### Computed ionisation energy, electron affinity and minimum direct gap for films that contain caesium

Below, 7 films that contain caesium with their ionisation energy, electron affinity and minimum direct gap, each value calculated at the PBEsol level in VASP. All calculations use structures relaxed previously with PBE.

\begin{tabular}{lrrrrr}
\hline
crystal & crystal structure & film & ionisation energy (eV) & electron affinity (eV) & minimum direct gap (eV) \\
\hline
Cs2SnI6(111) & Fm-3m & 13.9 Å & 5.7 & 5.3 & 0.438 \\
Cs2TeCl6(111) & Fm-3m & 18.7 Å & 6.1 & 3.4 & 2.826 \\
CsTlBrCl(110) & P4mm & 10.3 Å & 5.3 & 2.1 & 3.129 \\
CsAu(110) & CsCl type & 6.2 Å & 3.9 & 2.1 & 1.909 \\
Cs2BrCl(10-10) & R-3m & 4.4 Å & 5.2 & 1.7 & 3.436 \\
CsCl(110) & rock salt & 7.5 Å & 5.3 & 1.4 & 3.889 \\
CsH(110) & CsCl type & 21.8 Å & 2.9 & 0.7 & 2.463 \\
\hline
\end{tabular}

Ionisation energy ranges from 2.9 eV for CsH(110) to 6.1 eV for Cs2TeCl6(111). There is a positive tendency between ionisation energy and electron affinity. Where the ionisation energy is higher, the electron affinity is mostly larger too. Compare CsCl(110) with CsAu(110): ionisation energy 5.3 eV against 3.9 eV, so CsCl(110) has the higher ionisation energy. Its electron affinity, 1.4 eV, is still smaller than the 2.1 eV of CsAu(110). Mean ionisation energy: 5.5 eV for the 4 crystals that contain chlorine, 4.2 eV for the remaining ones.